**Mean nearest-neighbour distance and effective hole mass of crystals that contain magnesium**

The table below lists mean nearest-neighbour distance and effective hole mass for 14 crystals that contain magnesium. All values were calculated with PBEsol in the unnamed code.

| crystal | mean nearest-neighbour distance (Å) | hole mass (mₑ) |
|---|---|---|
| CaMg2Sb2 (P-3m1) | 2.92 | 0.206 |
| MgZn4Te5 (I-4m2) | 2.65 | 0.226 |
| Mg3Be2CdTe6 (Cm) | 2.58 | 0.402 |
| Mg2Zn2TeSe3 (R3m) | 2.52 | 0.381 |
| Mg2Zn2HgSe5 (I-4m2) | 2.51 | 0.297 |
| MgSiSbAs (P-4) | 2.50 | 0.186 |
| Mg6TeSeS4 (P3m1) | 2.48 | 0.453 |
| Mg2AlCuSe4 (I-42m) | 2.45 | 0.597 |
| Mg2Zn3SeS4 (R3m) | 2.36 | 0.417 |
| MgBeC (half-Heusler) | 2.13 | 0.412 |
| MgHfTiO5 (Amm2) | 1.95 | 2.971 |
| MgCdH3F (Amm2) | 1.93 | 0.631 |
| MgCd3SiSnO8 (R3m) | 1.92 | 1.305 |
| Mg2V2O7 (C2/m) | 1.78 | 2.037 |

CaMg2Sb2 comes out with the largest mean nearest-neighbour distance, 2.92 Å. At the other end is Mg2V2O7, with 1.78 Å. Crystals with a larger mean nearest-neighbour distance mostly have a smaller effective hole mass. It is a tendency, not a strict rule. Mg3Be2CdTe6 and MgSiSbAs go against this. Mg3Be2CdTe6 has the larger mean nearest-neighbour distance, 2.58 Å against 2.50 Å. Yet its effective hole mass is larger, 0.402 mₑ against 0.186 mₑ. With 1.95 Å and 1.93 Å, MgHfTiO5 and MgCdH3F are close in mean nearest-neighbour distance. In effective hole mass they are not, at 2.971 mₑ against 0.631 mₑ.